The 7 crystals of two elements below are listed with their Fermi velocity and shear modulus, computed by optB88-vdW in CP2K.

\begin{tabular}{lrrr}
\hline
crystal & structure & mean Fermi velocity (×10⁵ m/s) & shear modulus (GPa) \\
\hline
YS & rock salt & 9.1 & 45.9 \\
AuSi & NiAs type & 9.0 & 15.1 \\
ReO3 & ReO3 type & 8.6 & 128.7 \\
NiSi2 & fluorite & 7.1 & 44.4 \\
YH2 & fluorite & 6.4 & 55.4 \\
YAl & CsCl type & 5.5 & 32.5 \\
LaH2 & fluorite & 5.4 & 34.8 \\
\hline
\end{tabular}

- Within this set, the Fermi velocity gives no useful indication of the shear modulus.
- The Fermi velocity is highest for YS and lowest for LaH2, at 9.1 ×10⁵ m/s and 5.4 ×10⁵ m/s respectively.
- Within the table, the 3 crystals that have the fluorite structure show a mean Fermi velocity of 6.3 ×10⁵ m/s, compared with 8.1 ×10⁵ m/s for those that do not.